The table reports elastic constant C11 and lattice parameter a for 11 crystals of space group P-6 that contain germanium. These values were not measured but calculated, with PET-OMAD-S in UPET.

| crystal | C11 (GPa) | a (Å) |
|---|---|---|
| Ir6Si2Ge | 308.98 | 6.311 |
| TaPt6SiGe | 287.76 | 6.936 |
| Pt6Si2Ge | 283.95 | 6.530 |
| Pd4SiGe | 252.70 | 6.524 |
| Pt6SiGeSn | 247.59 | 6.681 |
| Pt6SiGe2 | 247.30 | 6.652 |
| Zr2Pd12Si3Ge | 243.81 | 7.219 |
| Pd6SiGe2 | 241.68 | 6.555 |
| ZrPd12Si3Ge2 | 234.22 | 6.909 |
| Hf3Ge3N8 | 183.78 | 8.507 |
| Ge3Sn3N8 | 130.74 | 8.383 |

An inverse relation between lattice parameter a and elastic constant C11 is seen: the crystals with a larger lattice parameter a mostly show a lower elastic constant C11. One deviation is seen for TaPt6SiGe compared with Pd6SiGe2: the lattice parameter a is larger for TaPt6SiGe (6.936 Å) than for Pd6SiGe2 (6.555 Å), whereas the elastic constant C11 of TaPt6SiGe (287.76 GPa) is higher than that of Pd6SiGe2 (241.68 GPa). Values of the lattice parameter a range from 6.311 Å for Ir6Si2Ge to 8.507 Å for Hf3Ge3N8.